Here we summarize LDA calculations in SIESTA 5.4.2 of the minimum direct gap and effective hole mass for 11 crystals that contain aluminium. The mean atomic mass is not a result of the calculations. It follows directly from the formula.

| crystal | mean atomic mass (u) | minimum direct gap (eV) | hole mass (mₑ) |
|---|---|---|---|
| InAlN2 (R-3m) | 42 | 2.23 | 0.669 |
| Al4As3P (R3m) | 45 | 2.09 | 0.271 |
| ScAlN2 (C2/m) | 25 | 1.61 | 0.415 |
| AlBPN (P3m1) | 21 | 1.46 | 0.404 |
| Sc2AlN3 (Immm) | 26 | 1.44 | 0.399 |
| Al2Ga2InP5 (Imm2) | 46 | 1.39 | 0.258 |
| Al3In2As3P2 (R3m) | 60 | 1.00 | 0.225 |
| Al2GaInS6 (P-3m1) | 43 | 0.95 | 0.282 |
| GaAlAs2 (R3m) | 62 | 0.88 | 0.137 |
| AlGaIn2N4 (Pm) | 48 | 0.85 | 0.353 |
| AlGaIn2N4 (R3m) | 48 | 0.54 | 0.280 |

The mean atomic mass and the effective hole mass tend to move in opposite directions, so a higher mean atomic mass usually comes with a smaller effective hole mass. One exception is AlGaIn2N4 (Pm), with a mean atomic mass of 48 u and an effective hole mass of 0.353 mₑ, compared with Al4As3P, with a mean atomic mass of 45 u and an effective hole mass of 0.271 mₑ. Its mean atomic mass is higher, but its effective hole mass is larger. A second exception is InAlN2 against AlBPN: InAlN2 has the higher mean atomic mass (42 u against 21 u), yet its effective hole mass of 0.669 mₑ is larger than the 0.404 mₑ of AlBPN. Of all the crystals listed, InAlN2 has the largest effective hole mass (0.669 mₑ) and GaAlAs2 the smallest (0.137 mₑ). Crystals that contain nitrogen, 6 in this table, average 0.420 mₑ in effective hole mass, while the others average 0.235 mₑ.

One caution: calculations of this type do not show which of these crystals can be made, and some of them exist only on paper.